# Calculated distance to the site's neighbours and change in volume per atom of tin-doped crystals

The table contains 14 tin-doped crystals. For each crystal it shows the distance to the site's neighbours and change in volume per atom, calculated with PBEsol in VASP.

```
crystal,crystal structure,defect,mean distance to neighbours (Å),change in volume (%)
AlInP2,P-4m2,"Sn-doped, cell of 32 atoms",2.5918,2.02
AlFe3,Fm-3m,"Sn-doped, cell of 32 atoms",2.5341,1.72
HfSiO4,I4_1/amd,"Sn-doped, cell of 36 atoms",2.1934,0.10
Au5Sb,R32,"Sn-doped, cell of 24 atoms",2.9391,-0.53
AlNi2AuSb2,R3m,"Sn-doped, cell of 24 atoms",2.5473,-0.12
MgO,rock salt,"Sn-doped, cell of 32 atoms",2.3127,5.83
GaIn3Sb4,P-43m,"Sn-doped, cell of 32 atoms",2.8735,2.03
AlN,wurtzite,"Sn-doped, cell of 36 atoms",2.1532,3.09
Al4SbP3,P-43m,"Sn-doped, cell of 32 atoms",2.5657,0.12
Al3In2Sb2As3,R3m,"Sn-doped, cell of 30 atoms",2.6926,-0.51
RuBiO3,R3c,"Sn-doped, cell of 30 atoms",2.2890,-1.30
Al4CuPt,I422,"Sn-doped, cell of 24 atoms",3.0423,1.98
Ta2Nb2AsP3,C2,"Sn-doped, cell of 32 atoms",2.6659,1.37
AlMoSi,P3_212,"Sn-doped, cell of 27 atoms",2.7403,1.79
```

- Among these crystals, the change in volume per atom ranges from −1.30 % for Sn-doped RuBiO3 to 5.83 % for Sn-doped MgO.
- In this table, the distance to the site's neighbours and the change in volume per atom show no clear relation.
- If we take the 5 crystals that contain antimony, their average change in volume per atom is 0.20 %. The remaining crystals average 1.84 %.